### Crystals that contain caesium and their calculated volume per atom, band gap and elastic constant C33

The following table covers 6 crystals that contain caesium. Their volume per atom, band gap and elastic constant C33 are not measured values but results of r2SCAN calculations that I carried out with VASP.

| crystal | volume per atom (Å³) | band gap (eV) | C33 (GPa) |
|---|---|---|---|
| CsGeI2F (P4/mmm) | 33.7 | 0.8 | 68.5 |
| CsGeI2Cl (P4/mmm) | 37.9 | 0.6 | 51.1 |
| CsHgSb (P6_3/mmc) | 40.8 | 0.0 | 28.0 |
| CsClO3 (R3m) | 19.4 | 5.9 | 23.4 |
| Cs4SeS (R-3m) | 47.8 | 2.2 | 20.6 |
| Cs4TeS (R-3m) | 52.5 | 2.1 | 19.3 |

Of the crystals in the table, CsGeI2F has the highest elastic constant C33 (68.5 GPa) and Cs4TeS the lowest (19.3 GPa). Where one crystal has a larger volume per atom than another, its elastic constant C33 is in most cases lower. Compared with CsClO3, CsGeI2Cl has a larger volume per atom, 37.9 Å³ against 19.4 Å³. Its elastic constant C33, however, is higher: 51.1 GPa for CsGeI2Cl and 23.4 GPa for CsClO3.